This entry collects the densities of states near the Fermi level of 11 crystals of space group Pmm2. The values are results of PBE calculations performed with GPAW 26.7.0. Before these calculations, the structures were relaxed with a different method, PBEsol. The mean atomic mass given in the table is determined by the composition alone and does not derive from the calculations.

\begin{tabular}{lrr}
\hline
crystal & mean atomic mass (u) & DOS within 0.2 eV of the Fermi level (states/eV per atom) \\
\hline
Ta3Zn & 152 & 0.90 \\
Ag2Pt2WMo3 & 135 & 0.56 \\
CuAg5Bi2 & 128 & 0.36 \\
NiCuAuSn & 109 & 0.42 \\
TaNbSiGe & 94 & 0.37 \\
Ni3Ag3Sn2 & 92 & 0.60 \\
Sc2ZnAuGe2 & 83 & 0.44 \\
Al4NiIrRu2 & 70 & 0.21 \\
ZrTaNb2N4 & 64 & 0.34 \\
ScTiGa2 & 58 & 1.10 \\
Ti2Al5W & 52 & 0.57 \\
\hline
\end{tabular}

The highest density of states near the Fermi level in the table belongs to ScTiGa2 (1.10 states/eV per atom). The lowest is that of Al4NiIrRu2 (0.21 states/eV per atom). The values of the density of states near the Fermi level and those of the mean atomic mass vary independently of one another, as far as this table shows.